For 8 sheets that contain gallium, the ionisation energy and band gap were calculated with PBEsol in VASP and collected in the table below.

<table>
<tr><th>crystal</th><th>ionisation energy (eV)</th><th>band gap (eV)</th></tr>
<tr><td>Ga2Te3</td><td>4.59</td><td>0.0</td></tr>
<tr><td>Ga3As2N</td><td>4.73</td><td>0.3</td></tr>
<tr><td>AlGaP2S6</td><td>5.15</td><td>1.5</td></tr>
<tr><td>Al7GaTe4Se4</td><td>5.16</td><td>1.4</td></tr>
<tr><td>AlGaIn2Se4</td><td>5.35</td><td>1.5</td></tr>
<tr><td>Ga2In4TeSe5</td><td>5.48</td><td>1.1</td></tr>
<tr><td>Ga3Se2S</td><td>5.95</td><td>2.2</td></tr>
<tr><td>Al2Ga4Se5S</td><td>5.97</td><td>2.2</td></tr>
</table>

Where the ionisation energy was higher, the band gap was mostly larger too. Ga2In4TeSe5 and AlGaP2S6 did not fit this. The ionisation energy of Ga2In4TeSe5 was higher (5.48 eV against 5.15 eV), but its band gap, 1.1 eV, was smaller than the 1.5 eV of AlGaP2S6. The mean band gap was 2.0 eV for the 3 crystals that contain sulfur and 0.9 eV for the rest.